# Table of bulk modulus, minimum optical phonon frequency and band gap, crystals of three elements

This entry records calculated bulk modulus, minimum optical phonon frequency and band gap for 12 crystals of three elements. All values were obtained with PBEsol as implemented in VASP.

```
crystal            bulk modulus (GPa)  min. optical phonon at Γ (cm⁻¹)  band gap (eV)
W2Si3Ge (Amm2)                    222                            137.5            0.0
Ti3AlB (Pm-3m)                    137                            198.0            0.0
AlB3P4 (P3m1)                     127                             93.7            0.0
Ti2TaAl5 (P4/mmm)                 125                            104.5            0.0
KGaO2 (R-3m)                      119                            123.0            3.3
MgNiF4 (Cmmm)                     112                             72.5            1.3
CdCoF4 (Cmmm)                     102                             35.8            0.2
CdNiSn2 (P-3m1)                    81                             91.8            0.0
Pb3TeSe2 (P-3m1)                   50                             44.8            0.3
CaPbBi2 (P4/mmm)                   47                             55.4            0.0
SrBrF (P4/nmm)                     46                             90.9            5.0
YbMg2Sb2 (P-3m1)                   45                             80.0            0.6
```

On the whole, the minimum optical phonon frequency is higher where the bulk modulus is higher, though the tendency is not strict. CdCoF4 and SrBrF run against this tendency. CdCoF4 has the higher bulk modulus of the two (102 GPa against 46 GPa), yet its minimum optical phonon frequency is lower (35.8 cm⁻¹ against 90.9 cm⁻¹). The minimum optical phonon frequency ranges from 35.8 cm⁻¹ for CdCoF4 to 198.0 cm⁻¹ for Ti3AlB.

The band gaps from PBEsol should be read with the usual reservation that they are typically smaller than those measured.